## Crystals of the Cu3Au type, with calculated Fermi velocity and degree of spin polarisation near the Fermi level

Calculations with PBEsol in FLEUR MaX-R8.1 gave the Fermi velocity and degree of spin polarisation near the Fermi level of the 20 crystals of the Cu3Au type listed here. Unlike the other columns, the mean atomic mass was derived from the formula rather than calculated.

```
crystal  mean atomic mass (u)  mean Fermi velocity (×10⁵ m/s)  degree of spin polarisation (%)
VPd3                     92.6                           2.256                            90.47
TmAl3                    62.5                           0.970                            88.00
Ni3Au                    93.3                           2.212                            78.72
Co3Au                    93.4                           3.499                            74.02
VPt3                    159.0                           2.674                            73.11
Co3Ni                    58.9                           2.939                            71.44
Fe3Pd                    68.5                           2.929                            69.51
ZrCo3                    67.0                           2.491                            69.32
Co3Pt                    93.0                           3.321                            63.92
Fe3Ge                    60.0                           2.387                            63.53
Co3Ge                    62.4                           1.459                            50.42
Fe3Mo                    65.9                           3.136                            41.85
CrIr3                   157.2                           5.648                            40.63
NbFe3                    65.1                           3.519                            37.86
Ce3Sn                   134.8                           1.439                            35.18
Ce3In                   133.8                           1.244                            34.17
MnPt3                   160.0                           4.081                            29.50
ScNi3                    55.3                           1.954                            17.03
AlFe3                    48.6                           2.773                             9.75
GdPt3                   185.6                           4.166                             2.72
```

VPd3 showed the highest degree of spin polarisation near the Fermi level in the table (90.47 %), while the lowest degree of spin polarisation near the Fermi level, 2.72 %, was found for GdPt3. The degree of spin polarisation near the Fermi level of a crystal here gave no useful indication of its Fermi velocity.